Here we present band gap and density for 10 crystals that contain chlorine, all calculated with AM05 in VASP.

```
crystal       structure  band gap (eV)  density (g/cm³)
Li2TaNbN2Cl2      P-6m2          0.000              6.0
LiTaNCl           P-6m2          0.000              7.2
Ag2ClF           P4/mmm          0.174              6.3
TlCl          rock salt          2.425              6.0
AlCl3              R-3c          3.359              2.7
Cs2YAgCl6         Fm-3m          3.734              3.7
Sr2H2BrCl          P4mm          3.835              4.0
Cs2HfCl6          Fm-3m          4.249              3.6
CaCl2          fluorite          4.837              2.5
BaClF            P4/nmm          5.406              4.5
```

At the two ends of the density range sit LiTaNCl, with 7.2 g/cm³, and CaCl2, with 2.5 g/cm³. The band gap and the density broadly move in opposite directions: where the band gap is larger, the density is mostly lower. For BaClF and AlCl3 the pattern is reversed: BaClF leads in band gap (5.406 eV against 3.359 eV), yet its density is higher (4.5 g/cm³ against 2.7 g/cm³).